## Crystals of three elements compared by volume per atom, density, bulk modulus and Young's modulus

All values in the table are calculated. They cover the volume per atom, density, bulk modulus and Young's modulus of 18 crystals of three elements and come from MACE-MPA-0 runs in MACE.

| crystal | structure | volume per atom (Å³) | density (g/cm³) | bulk modulus (GPa) | Young's modulus (GPa) |
|---|---|---|---|---|---|
| LiMgH2 | P4/mmm | 11.68 | 1.2 | 32.53 | 57.36 |
| KMg9Co2 | P6/mmm | 23.84 | 2.2 | 24.31 | 31.47 |
| K3ICl2 | P-6m2 | 36.72 | 2.4 | 16.59 | 20.28 |
| VZnO3 | Cmcm | 14.69 | 3.7 | 108.16 | 67.44 |
| La2Al8Mo | P4/mmm | 20.94 | 4.3 | 66.38 | 119.14 |
| AlGa2Sb3 | I-4m2 | 29.81 | 4.9 | 50.50 | 65.70 |
| Li2LaIn | Heusler | 22.16 | 5.0 | 51.67 | 89.03 |
| GaIn3As4 | P-43m | 28.23 | 5.2 | 54.24 | 60.05 |
| Ge4Te3S | Pm-3m | 25.54 | 5.7 | 53.67 | 83.51 |
| Zr3Ti2N5 | C2/m | 11.27 | 6.5 | 247.62 | 322.16 |
| CdSnN2 | R3m | 16.27 | 6.6 | 121.62 | 101.97 |
| ZnHg3Se4 | Cm | 29.02 | 7.0 | 42.17 | 37.32 |
| Ta2Cd2O7 | Fd-3m | 13.26 | 8.0 | 164.22 | 215.63 |
| LuGaO3 | R3 | 12.15 | 8.0 | 135.36 | 165.07 |
| CoNi6Cu | P4/mmm | 11.07 | 8.9 | 197.34 | 243.71 |
| Pt3RhO8 | P2/m | 11.06 | 10.2 | 172.12 | 201.15 |
| WMo3N4 | P3m1 | 9.94 | 11.0 | 434.20 | 550.96 |
| Ni2PdPt | P4/mmm | 13.32 | 13.1 | 199.60 | 212.60 |

Ni2PdPt has the highest density in the table (13.1 g/cm³), and LiMgH2 the lowest density (1.2 g/cm³). The bulk modulus generally follows the density: where one is higher, the other is usually higher. Not every pair fits. ZnHg3Se4 has a density of 7.0 g/cm³ and VZnO3 one of 3.7 g/cm³, yet the bulk modulus of ZnHg3Se4 (42.17 GPa) is lower than that of VZnO3 (108.16 GPa).